Here you will find calculated values of the density and volume per atom for 8 crystals of space group F-43m that contain oxygen. The calculations were done with PBE in VASP 6.6.1. The mean atomic mass depends only on the formula and is listed for reference, not as a calculated result.

```
crystal   density (g/cm³)  volume per atom (Å³)  mean atomic mass (u)
Mg2O5                 2.3                 13.19                 18.37
SrTi2O4               3.6                 16.24                 35.34
La5O                  5.9                 33.40                118.42
KBaLaWO6              6.1                 16.20                 59.52
Zn5BiO                6.8                 19.24                 78.84
LaNb4O                7.0                 20.89                 87.76
BiO5                  7.6                 10.55                 48.16
Lu4ZrO                8.3                 27.01                134.52
```

Of all crystals in the table, La5O has the largest volume per atom (33.40 Å³) and BiO5 the smallest (10.55 Å³). As a general tendency, the volume per atom is larger where the mean atomic mass is higher. KBaLaWO6 and SrTi2O4 go against this tendency. The mean atomic mass of KBaLaWO6 (59.52 u) is higher than that of SrTi2O4 (35.34 u), yet its volume per atom (16.20 Å³) is smaller than the volume per atom of SrTi2O4 (16.24 Å³).